## Computed values of formation energy and band gap for crystals of space group P3m1 that contain selenium

Listed below are 13 crystals of space group P3m1 that contain selenium with their formation energy and band gap, as computed with PBEsol in Quantum ESPRESSO.

| crystal | formation energy (eV/atom) | band gap (eV) |
|---|---|---|
| Y2Nb2SeSN4 | -1.4590 | 0.00 |
| Mg6Cd2Se3S5 | -1.1560 | 1.32 |
| Zn5CdSe6 | -0.6283 | 0.85 |
| Zn3CdSe4 | -0.6154 | 0.80 |
| Cd3Se2S | -0.5735 | 0.50 |
| ZnCd3Se4 | -0.5623 | 0.53 |
| LiSbSe2 | -0.5216 | 0.38 |
| PtTeSe | -0.3708 | 0.00 |
| InAgSe2 | -0.2940 | 0.00 |
| AlAuSe2 | -0.2834 | 0.00 |
| Cd4Hg4Te7Se | -0.2495 | 0.00 |
| InAuSe2 | -0.2080 | 0.00 |
| CuSbSe2 | 0.0074 | 0.00 |

The formation energy is highest for CuSbSe2, at 0.0074 eV/atom, and lowest for Y2Nb2SeSN4, at -1.4590 eV/atom. A higher formation energy tends to accompany a smaller band gap, though not in every case. Contrary to this tendency, the band gap of ZnCd3Se4 (0.53 eV) is larger than that of Y2Nb2SeSN4 (0.00 eV), even though the formation energy of ZnCd3Se4 (-0.5623 eV/atom) is higher than that of Y2Nb2SeSN4 (-1.4590 eV/atom). Among the crystals, the 3 that contain sulfur average -1.0628 eV/atom in formation energy, against -0.3726 eV/atom for the remainder. Band gaps calculated with PBEsol are usually smaller than measured values.